The table below gives the net spin moment per atom, mean nearest-neighbour distance and surface energy of 9 films with (110) faces, calculated with PBE in VASP.

```
crystal         crystal structure    film  net moment per atom (μB)  mean nearest-neighbour distance (Å)  surface energy (J/m²)
FeCoB(110)                   Fmmm   3.6 Å                       1.1                                 1.96                    2.5
Fe2CoNiB2(110)               Fmm2   7.2 Å                       0.9                                 2.04                    2.4
Fe4Ni3(110)                  C2/m  11.8 Å                       1.8                                 2.40                    2.1
FeNi(110)                  P4/mmm   3.6 Å                       1.8                                 2.43                    2.3
CoRh(110)                  P4/mmm   7.5 Å                       1.0                                 2.46                    2.3
Al2CoPt(110)               P4/mmm   6.4 Å                       0.1                                 2.51                    1.4
MnNi2Sn(110)              Heusler   4.3 Å                       1.1                                 2.52                    1.2
FeRh(110)               CsCl type  17.0 Å                       2.1                                 2.58                    1.9
CePdBi(110)          half-Heusler   4.9 Å                       0.3                                 2.75                    0.8
```

The largest net spin moment per atom in the table belongs to FeRh(110) (2.1 μB). The smallest net spin moment per atom belongs to Al2CoPt(110) (0.1 μB). In this table the net spin moment per atom and the surface energy vary without any obvious connection to one another. The 5 crystals that contain iron have a mean net spin moment per atom of 1.5 μB, against 0.6 μB for the rest.